## Calculated elastic constant C13, maximum zone-centre phonon frequency without LO shift and elastic constant C33 of crystals that contain carbon

Below are elastic constant C13, maximum zone-centre phonon frequency without LO shift and elastic constant C33 of 10 crystals that contain carbon, all computed with MACE-MPA-0 in MACE.

```
crystal             C13 (GPa)  max. phonon at Γ, no LO shift (cm⁻¹)  C33 (GPa)
HfNbC2 (P4/mmm)        132.57                                589.15      622.6
Ti2SnCN2 (P3m1)        110.37                                527.21      296.4
HfSiC2 (R3m)           104.52                                632.58      288.0
TaSi4C5 (P3m1)         101.13                                819.01      442.6
MnBC (P-6m2)            73.94                                937.20      419.1
Si5SnC6 (R3)            68.50                                801.14      434.5
Hf5NbC4 (P-3m1)         67.01                                590.97      287.4
Ge5Pb2C (P3m1)          40.74                                382.66       98.5
Ca3NbAs2C (P-6m2)       33.28                                395.74      100.5
Mn6Zn2SeC (P4/mmm)      31.17                                785.75      221.4
```

A higher elastic constant C13 tends to go with a higher elastic constant C33. Compare HfSiC2 with Si5SnC6. With 104.52 GPa, HfSiC2 has the higher elastic constant C13 (against 68.50 GPa), yet its elastic constant C33 of 288.0 GPa is lower than the 434.5 GPa of Si5SnC6. Not all of these crystals are necessarily makeable, which these calculations cannot show. Some exist only on paper.